The following values of work function and density of states near the Fermi level for 12 films with (001) faces are calculated, not measured. The calculations used LDA as implemented in Quantum ESPRESSO 7.5. Structural relaxation was carried out separately, with PBE, before these values were calculated.

| crystal | crystal structure | film | work function (eV) | DOS within 0.2 eV of the Fermi level (states/eV per atom) |
|---|---|---|---|---|
| ZrC(001) | rock salt | 4.7 Å | 3.46 | 0.1 |
| ScP(001) | – | 11 Å, Sc at the surface | 4.64 | 0.1 |
| ZrN(001) | rock salt | 13.8 Å | 2.71 | 0.3 |
| Zr2HfN3(001) | I4/mmm | 6.9 Å | 2.53 | 0.4 |
| NaHg(001) | Cmcm | 10.7 Å | 3.16 | 0.4 |
| Cu2As(001) | P4/nmm | 11.9 Å | 5.13 | 0.4 |
| PtSi(001) | Pnma | 6.0 Å | 4.91 | 0.5 |
| Te(001) | Pm-3m | 16.0 Å | 4.91 | 0.6 |
| Co2Ni3H5(001) | – | 9 Å, Co at the surface | 5.14 | 0.8 |
| Au2Mo3(001) | – | 8 Å, Au at the surface | 5.44 | 1.0 |
| Mo(001) | bcc | 9.5 Å | 4.20 | 1.0 |
| Pt(001) | – | 10 Å, Pt at the surface | 6.08 | 1.9 |

As a rule, though not always, a higher density of states near the Fermi level comes with a larger work function. Compare Mo(001) and Cu2As(001): the density of states near the Fermi level is higher for Mo(001) (1.0 states/eV per atom as opposed to 0.4 states/eV per atom), yet the work function of Mo(001) is smaller, at 4.20 eV against 5.13 eV. Another exception is Zr2HfN3(001), whose density of states near the Fermi level of 0.4 states/eV per atom is higher than the 0.1 states/eV per atom of ScP(001), while its work function of 2.53 eV is nonetheless smaller than that of ScP(001), which is 4.64 eV.